Values of minimum direct gap, mean nearest-neighbour distance and effective hole mass for crystals that contain phosphorus

The minimum direct gap, mean nearest-neighbour distance and effective hole mass shown here for 14 crystals that contain phosphorus come from LDA calculations run in CP2K 2026.2.

```
crystal	minimum direct gap (eV)	mean nearest-neighbour distance (Å)	hole mass (mₑ)
Ga2In2AsP3 (Pmm2)	0.5	2.41	0.11
AlIn2AsP2 (I-4m2)	0.8	2.47	0.15
Ga3AsP2 (Imm2)	1.3	2.35	0.18
Ga3BP4 (R3m)	0.8	2.19	0.22
Al2TlP3 (I-4m2)	1.1	2.39	0.22
Ga2CuPS2 (I-4m2)	0.4	2.28	0.23
Al5GaAs3P3 (P3m1)	1.5	2.38	0.29
Al2GaP3 (I-4m2)	1.7	2.35	0.29
Al5As2P3 (I-4m2)	1.5	2.37	0.30
Al4GaAsP4 (R3m)	1.8	2.36	0.32
Al6AsP5 (C222)	1.4	2.36	0.32
Al2BP3 (P3m1)	1.4	2.15	0.34
AlBP2 (R3m)	1.6	2.06	0.34
AlPO4 (Pnma)	5.8	1.57	1.71
```

On the whole, a larger effective hole mass goes along with a larger minimum direct gap in this table. Compare Al2BP3 with Al2GaP3. Although the effective hole mass of Al2BP3 is larger (0.34 mₑ against 0.29 mₑ), its minimum direct gap is smaller, at 1.4 eV against 1.7 eV. Among these, AlPO4 has the largest minimum direct gap (5.8 eV) and Ga2CuPS2 has the smallest minimum direct gap (0.4 eV).

Whether every one of these crystals can be made is not something these calculations show. A few exist only on paper.